In this example we computed the maximum atomic spin moment and maximum gap near the Fermi level of 6 point defects in crystals that contain hydrogen. Every calculation used r2SCAN+D3(BJ) and was run in GPAW.

\begin{tabular}{lrrrr}
\hline
crystal & crystal structure & defect & max. spin moment of an atom (μB) & max. gap near the Fermi level (eV) \\
\hline
RbKH2 & P4/mmm & 25\% O & 0.37 & 4.022 \\
CaH2O2 & P-3m1 & P-doped, cell of 30 atoms & 0.32 & 2.875 \\
ZnCdH4O4 & P2/m & H vacancy (site 2 of 2), cell of 29 atoms & 0.31 & 2.322 \\
CdH2O2 & P-3m1 & Cd vacancy, cell of 29 atoms & 0.19 & 2.260 \\
Mg3H4O5 & P-3m1 & Bi-doped, cell of 48 atoms & 0.25 & 1.831 \\
Mg2H2O3 & P-3m1 & P-doped, cell of 28 atoms & 0.27 & 1.779 \\
\hline
\end{tabular}

The maximum gap near the Fermi level and the maximum atomic spin moment tended to move together. Crystals whose maximum gap near the Fermi level was larger mostly had a maximum atomic spin moment that was larger. The trend did not hold for every pair. The Cd vacancy in CdH2O2 had the larger maximum gap near the Fermi level (2.260 eV against 1.779 eV), yet its maximum atomic spin moment (0.19 μB) was smaller than that of P-doped Mg2H2O3 (0.27 μB).